A table of band gap, birefringence, formation energy and minimum optical phonon frequency for crystals that contain fluorine

Below you will find 10 crystals that contain fluorine. Their band gap, birefringence, formation energy and minimum optical phonon frequency were calculated with PBEsol, and VASP was the program used.

```
crystal     structure  band gap (eV)  birefringence, extraordinary less ordinary index  formation energy (eV/atom)  min. optical phonon at Γ (cm⁻¹)
CaF2         fluorite          7.204                                            0.0000                      -3.967                           254.02
KHF2           I4/mcm          7.069                                           -0.0238                      -2.332                           101.38
Cs2GeF6         Fm-3m          6.288                                            0.0000                      -2.816                            61.03
CsBe2BO3F2        R32          6.063                                           -0.0662                      -2.888                            68.15
RbAsF6            R-3          5.207                                            0.0133                      -2.466                            45.72
Cs2BrF        Heusler          4.764                                            0.0000                      -2.125                           -57.23
BaBrF          P4/nmm          4.685                                           -0.0219                      -3.230                            73.41
KMg2BO3F2         R32          4.412                                           -0.0788                      -2.802                           -39.73
PbClF          P4/nmm          3.352                                           -0.1359                      -1.821                            46.23
Li2PtF6      P4_2/mnm          2.433                                            0.0688                      -2.147                            47.71
```

Among these crystals, Li2PtF6 has the highest birefringence (0.0688). The lowest value, -0.1359, is found for PbClF. Within this table, knowing the band gap of a crystal does not help to predict its birefringence in any clear way.

In this table, a negative phonon frequency stands for an imaginary frequency. An imaginary frequency tells us that the structure is not stable in this form.